This table holds calculated values for 11 films with (110) faces. It gives their work function and density of states near the Fermi level. PBE in CP2K was used.

```
crystal       crystal structure                     film  work function (eV)  DOS within 0.2 eV of the Fermi level (states/eV per atom)
Nb3W(110)                 Fm-3m                    4.6 Å                 4.5                                                        1.4
TiSi(110)             rock salt                    7.2 Å                 4.5                                                        0.9
TiAl(110)                     –  10 Å, Al at the surface                 4.1                                                        0.9
Al2CoRu(110)            Heusler                    8.3 Å                 4.9                                                        0.9
VSiGe(110)                 F222                    8.2 Å                 4.4                                                        0.8
Nb4V2C3(110)               C2/m                   12.0 Å                 3.1                                                        0.7
Li3Hg(110)                Fm-3m                    6.9 Å                 3.5                                                        0.5
HfTiN2(110)              P4/mmm                    8.8 Å                 2.4                                                        0.5
Mg2ZnAg(110)            Heusler                    7.0 Å                 4.2                                                        0.4
ZrHfCN(110)              P4/mmm                    4.6 Å                 2.7                                                        0.3
HfTiCN(110)              P4/mmm                   11.1 Å                 3.2                                                        0.2
```

The density of states near the Fermi level is highest for Nb3W(110) (1.4 states/eV per atom) and lowest for HfTiCN(110) (0.2 states/eV per atom). Crystals with a larger work function mostly have a higher density of states near the Fermi level. Compare Mg2ZnAg(110) and Nb4V2C3(110). Mg2ZnAg(110) has a larger work function, 4.2 eV against 3.1 eV. Yet its density of states near the Fermi level is lower, 0.4 states/eV per atom against 0.7 states/eV per atom.